For 12 crystals that contain sulfur, the minimum direct gaps listed here come from calculations with r2SCAN+D3(BJ), carried out in GPAW. All values refer to crystal structures that were relaxed beforehand with r2SCAN. The mean atomic mass listed in the table is not a result of the calculations. It follows directly from the chemical formula.

| crystal | minimum direct gap (eV) | mean atomic mass (u) |
|---|---|---|
| GaInS3 (P6_3/mmc) | 0.31 | 56 |
| NaSbS2 (C2/m) | 0.55 | 52 |
| Cd4Te2SeS (P3m1) | 0.58 | 102 |
| Ga2SeS2 (Imm2) | 1.27 | 57 |
| AlAuS2 (I-42d) | 1.29 | 72 |
| InCu2BS4 (I-4) | 1.58 | 48 |
| MgCu2SiSe2S2 (Fmm2) | 1.67 | 50 |
| Al2CS (P-4m2) | 1.78 | 25 |
| KAgGeS3 (P2_1) | 2.40 | 53 |
| Na2SrGeS4 (I-42m) | 2.93 | 42 |
| LiAlS2 (I-42d) | 4.03 | 25 |
| NaAlS2 (I-42d) | 4.36 | 29 |

Of all the crystals listed, NaAlS2 has the largest minimum direct gap, namely 4.36 eV, and GaInS3 the smallest, namely 0.31 eV. As a rule, crystals with a higher mean atomic mass here have a smaller minimum direct gap, though the pattern is not without exceptions. The comparison between AlAuS2 and NaSbS2 breaks the pattern. The mean atomic mass is 72 u for AlAuS2 and 52 u for NaSbS2, but the minimum direct gap of AlAuS2, 1.29 eV, is larger than the 0.55 eV found for NaSbS2. Taken as a group, the 4 crystals that contain aluminium reach an average minimum direct gap of 2.87 eV, whereas the rest average 1.41 eV.